## Point defects in crystals that contain aluminium: distance to the site's neighbours, change in volume per atom and density of states near the Fermi level

The following 20 point defects in crystals that contain aluminium were calculated with PBEsol in VASP, and the table gives their distance to the site's neighbours, change in volume per atom and density of states near the Fermi level.

```
crystal     crystal structure                                                                defect  mean distance to neighbours (Å)  change in volume (%)  DOS within 0.4 eV of the Fermi level (states/eV per atom)
SrAl2             cubic Laves                                                                25% Ba                           3.4715                 1.619                                                       0.52
Al3In                  I4/mmm                                            Pb-doped, cell of 32 atoms                           3.1152                 3.029                                                       0.44
Ta2AlC               P6_3/mmc                                            Cd-doped, cell of 32 atoms                           2.9859                 0.938                                                       0.33
AlAg                     P3m1                                            Pb-doped, cell of 32 atoms                           2.9554                 2.007                                                       0.36
Li3Al2                   R-3m                                                              12.5% Zn                           2.8864                -1.052                                                       0.23
TiNbAl6                  C2/m                                                              5.56% Zn                           2.7921                -0.335                                                       0.36
SrAl2InSb                P3m1                                                              16.7% Sn                           2.7309                -0.035                                                       0.32
Al5CuWMo               P4/mmm                                            Ti-doped, cell of 32 atoms                           2.6998                 0.431                                                       0.31
Al3Co              Cu3Au type                                                                25% Ni                           2.6759                 0.746                                                       0.42
LiAl2Rh               Heusler                                            Cd-doped, cell of 32 atoms                           2.6562                 1.467                                                       0.37
Al8CuPt3                 Cmmm                                            Sn-doped, cell of 24 atoms                           2.6164                 1.961                                                       0.37
Al2RhRu                P4/mmm                                            Cu-doped, cell of 32 atoms                           2.6011                -0.108                                                       0.32
Al2CuIr                P4/mmm                                                              12.5% Zn                           2.5994                -0.239                                                       0.27
NaAlSi                 P4/nmm  Zn-doped, +0.75% biaxial strain in the (001) plane, cell of 24 atoms                           2.5838                 0.387                                                       0.19
Al4Co2NiAg               Pmmm                                                              12.5% Au                           2.5500                 2.483                                                       0.48
Al5Ni2               P6_3/mmc                                            Pt-doped, cell of 28 atoms                           2.5446                 2.478                                                       0.34
AlInSbN                   R3m                                             S-doped, cell of 28 atoms                           2.4989                -1.714                                                       0.23
MnAl4Ni3               P4/mmm                                                              12.5% Ge                           2.4683                 0.308                                                       0.45
Mo2AlN               P6_3/mmc                                                               12.5% P                           2.2982                 3.045                                                       0.79
Al3Ga3PN5                P3m1                                            Mg-doped, cell of 36 atoms                           2.0937                 0.672                                                       0.04
```

In this table the density of states near the Fermi level is highest for Mo2AlN with 12.5% P and lowest for Mg-doped Al3Ga3PN5, with values of 0.79 states/eV per atom and 0.04 states/eV per atom. The density of states near the Fermi level and the change in volume per atom broadly rise together: a higher density of states near the Fermi level usually comes with a larger change in volume per atom. TiNbAl6 with 5.56% Zn and Mg-doped Al3Ga3PN5 do not follow this tendency. TiNbAl6 with 5.56% Zn has the higher density of states near the Fermi level (0.36 states/eV per atom against 0.04 states/eV per atom), but its change in volume per atom (-0.335 %) is smaller than that of Mg-doped Al3Ga3PN5 (0.672 %).